The mean nearest-neighbour distance, density, formation energy and band gap of 11 crystals of space group R32 have been calculated with r2SCAN, using GPAW 26.7.0. The results are collected in the following table.

```
crystal      mean nearest-neighbour distance (Å)  density (g/cm³)  formation energy (eV/atom)  band gap (eV)
BaSc2B2O7                                 1.6194            2.809                     -3.1632           4.63
Mg5In                                     3.1475            2.915                     -0.0575           0.00
Sc2PbB2O7                                 1.6040            3.565                     -2.7785           4.59
CaTiAl2O6                                 1.8900            4.072                     -3.1134           2.52
Ba3Al3SiGe2                               2.8671            4.325                     -0.5286           0.00
SrTiAl2O6                                 1.9075            4.670                     -3.0412           2.18
BaTiAl2O6                                 1.9239            5.107                     -2.8951           1.88
LaYAl2O6                                  1.9916            5.920                     -3.5778           5.06
V3Cr3Si2                                  2.3576            6.295                     -0.3732           0.00
TiNb5N6                                   2.1890            7.911                     -1.4073           0.00
TaMo2N3                                   2.1880           11.119                     -0.7181           0.00
```

Where the band gap is larger, the mean nearest-neighbour distance is mostly smaller. Against the trend, a larger band gap is found for LaYAl2O6 than for CaTiAl2O6 (5.06 eV and 2.52 eV), whereas the mean nearest-neighbour distance of LaYAl2O6 is larger: 1.9916 Å, compared with 1.8900 Å. For Mg5In a mean nearest-neighbour distance of 3.1475 Å was obtained, the largest in the set, and for Sc2PbB2O7 one of 1.6040 Å, the smallest.